Poisson's ratio, density, bulk modulus and volume per atom for a set of crystals that contain tungsten

Shown below are 17 crystals that contain tungsten with their Poisson's ratio, density, bulk modulus and volume per atom. All values were calculated with r2SCAN using VASP.

| crystal | Poisson's ratio | density (g/cm³) | bulk modulus (GPa) | volume per atom (Å³) |
|---|---|---|---|---|
| WN (NiAs type) | 0.2509 | 16.4 | 420.3 | 10.039 |
| WN2 (P6_3/mmc) | 0.2424 | 12.3 | 387.2 | 9.508 |
| PtW (Pmma) | 0.2885 | 20.6 | 322.3 | 15.307 |
| W3P2N (R32) | 0.3269 | 13.2 | 281.1 | 13.143 |
| TaW (Fd-3m) | 0.3630 | 18.0 | 259.5 | 16.820 |
| NbW2 (cubic Laves) | 0.3535 | 14.6 | 257.8 | 17.468 |
| Ta3AgPtW3 (Pmmm) | 0.3618 | 17.4 | 251.4 | 16.661 |
| SrWO3 (cubic perovskite) | 0.3256 | 8.3 | 211.8 | 12.709 |
| WSiGe (I4mm) | 0.1647 | 11.1 | 211.4 | 14.198 |
| LuWO4 (Cmmm) | 0.3224 | 9.3 | 207.7 | 12.635 |
| BaWO3 (cubic perovskite) | 0.2908 | 9.2 | 205.6 | 13.286 |
| WGe2 (I4/mmm) | 0.1804 | 12.1 | 192.0 | 15.065 |
| Cu7W (Fm-3m) | 0.3515 | 10.6 | 175.7 | 12.272 |
| Au7W (Fm-3m) | 0.4483 | 18.7 | 174.2 | 17.347 |
| Ba2NiWO6 (Fm-3m) | 0.2897 | 7.7 | 145.0 | 13.177 |
| WS2O (P4/mmm) | 0.2912 | 5.3 | 138.3 | 20.804 |
| Rb2WI6 (Fm-3m) | 0.3025 | 5.0 | 12.8 | 40.896 |

Crystals with a higher bulk modulus tend to have a higher density as well. One counterexample is WN2, whose bulk modulus of 387.2 GPa is higher than that of Au7W (174.2 GPa), although its density, 12.3 g/cm³, is lower than the 18.7 g/cm³ of Au7W. The same holds for SrWO3 and WGe2: although SrWO3 has a higher bulk modulus, 211.8 GPa compared with 192.0 GPa, its density (8.3 g/cm³) is lower than that of WGe2 (12.1 g/cm³). Among these crystals, the bulk modulus is highest for WN and lowest for Rb2WI6, at 420.3 GPa and 12.8 GPa respectively. Although their bulk modulus is almost identical, at 175.7 GPa for Cu7W and 174.2 GPa for Au7W, the two differ clearly in density, with 10.6 g/cm³ and 18.7 g/cm³. A mean bulk modulus of 362.9 GPa is found for the 3 crystals that contain nitrogen, against 197.5 GPa for all other entries.